## Calculated minimum direct gap and layer spacing for sheets that contain lead

For 9 sheets that contain lead, the minimum direct gap and layer spacing given here were computed with LDA, using SIESTA.

\begin{tabular}{lrrr}
\hline
crystal & form & minimum direct gap (eV) & layer spacing (Å) \\
\hline
SnPb2O3 & 2 layers & 1.7 & 4.830 \\
MgPbO2 & 2 layers & 2.2 & 4.245 \\
PbI2 & 4 layers & 2.1 & 6.783 \\
PbSeO3 & 2 layers & 3.0 & 4.099 \\
PbBi2Te4 & 2 layers & 0.6 & 13.766 \\
Sn3PbO4 & 2 layers & 1.7 & 4.765 \\
CdPbTe2 & 2 layers & 0.9 & 8.173 \\
PbF4 & 2 layers & 2.0 & 3.716 \\
PbSe & 2 layers & 1.0 & 5.845 \\
\hline
\end{tabular}

The largest layer spacing in the set belongs to PbBi2Te4 (13.766 Å), and the smallest belongs to PbF4 (3.716 Å). There is a broad tendency for the minimum direct gap to move opposite to the layer spacing, so that a larger layer spacing mostly comes with a smaller minimum direct gap. Among the crystals that break the pattern are PbI2 and Sn3PbO4, where a larger layer spacing for PbI2 (6.783 Å against 4.765 Å) goes with a larger minimum direct gap (2.1 eV against 1.7 eV). Taking only the 4 crystals that contain oxygen, the layer spacing averages 4.485 Å, whereas the others average 7.657 Å.